For 14 crystals of space group Pmn2_1, band gaps on the k-point mesh were calculated with r2SCAN in VASP 6.6.1, and the table gives the results. The structures used here had been relaxed with PBE+U. A gap below 0.1 eV counts as zero. Unlike the other columns, mean atomic mass is taken from the formula, not calculated.

\begin{tabular}{lrr}
\hline
crystal & mean atomic mass (u) & gap on the k-point mesh (eV) \\
\hline
RbTaCr3O9 & 40.5 & 0.0 \\
MnCu2SnO4 & 45.6 & 0.0 \\
Fe3GeO5 & 35.6 & 0.0 \\
SrYV2O6 & 37.4 & 0.0 \\
VFe2O3F3 & 29.7 & 0.1 \\
VMnAgO5 & 36.7 & 0.2 \\
CoCu2SiO4 & 34.8 & 0.5 \\
Na2MnSnO4 & 35.5 & 0.8 \\
Na4LiCoO4 & 22.2 & 1.0 \\
Cr2CdB2O7 & 29.2 & 1.3 \\
Na5MnO4 & 23.4 & 1.3 \\
KNa4MnO4 & 25.0 & 1.4 \\
SrCo2Ge2O7 & 38.6 & 1.4 \\
Li2MnSiO4 & 20.1 & 3.2 \\
\hline
\end{tabular}

For the 3 crystals that contain vanadium, the band gap on the k-point mesh averages 0.1 eV. The remaining crystals average 1.0 eV. Crystals with a higher mean atomic mass mostly have a smaller band gap on the k-point mesh. An exception is SrCo2Ge2O7. Its mean atomic mass, 38.6 u, is higher than that of VFe2O3F3, 29.7 u, but its band gap on the k-point mesh, 1.4 eV, is larger than the 0.1 eV of VFe2O3F3.